Below are 8 crystals of space group I-4m2 that contain oxygen. The band gaps in the table come from PBE calculations run in FLEUR. These runs start from structures that had already been relaxed with PBEsol. The mean atomic mass is given by the composition, so it does not come out of the calculations.

```
crystal	mean atomic mass (u)	band gap (eV)
ZrTiO4	34	2.281
NbGaO4	38	1.870
HfTiO4	48	2.279
LuTaO4	70	2.696
Au2PdPbO4	96	0.000
NbAlO4	31	1.799
NbInO4	45	2.064
NbRuO4	43	0.000
```

For this set, knowing the mean atomic mass tells you little about the band gap. For NbAlO4 1.799 eV, NbGaO4 1.870 eV, NbInO4 2.064 eV, where only one element moves down the group, the band gap goes up each time.